## Calculated values of maximum zone-centre phonon frequency without LO shift, Debye temperature and bulk modulus for crystals that contain manganese

This table gives the maximum zone-centre phonon frequency without LO shift, Debye temperature and bulk modulus of 14 crystals that contain manganese. All values were calculated with PET-OMat-S using UPET 0.3.1.

```
crystal      structure  max. phonon at Γ, no LO shift (cm⁻¹)  elastic Debye temperature (K)  bulk modulus (GPa)
MnCo6            P-3m1                                 273.7                         496.28                  90
MnNiC2O6           R-3                                1391.1                         569.67                 109
MnAl2Ag         P4/mmm                                 304.9                         416.22                 110
MnPtSiGe          P2_1                                 394.9                         314.98                 125
TiMnP2           P-3m1                                 361.4                         569.91                 125
MnCo2Ni           Pmm2                                 264.9                         462.70                 127
MnCuAuPt          Pmm2                                 209.0                         264.77                 151
MnFe2Ni4Pt        Pmm2                                 270.5                         391.18                 155
MnFe4Pd3Pt2         Pm                                 235.8                         342.61                 158
Mn2Co2Ni3Pd       Pmm2                                 273.0                         413.60                 159
MnSnO4            Cmmm                                 710.5                         534.64                 174
Mn3Ga            Pm-3n                                 302.4                         513.63                 177
MnFe4Ni3Pt2       P4mm                                 266.1                         399.81                 183
MnAlFe2        Heusler                                 369.3                         616.14                 228
```

In this table I see no clear relation between the bulk modulus and the maximum zone-centre phonon frequency without LO shift. MnAlFe2 has the highest bulk modulus in the table, at 228 GPa, while the lowest bulk modulus, 90 GPa, belongs to MnCo6.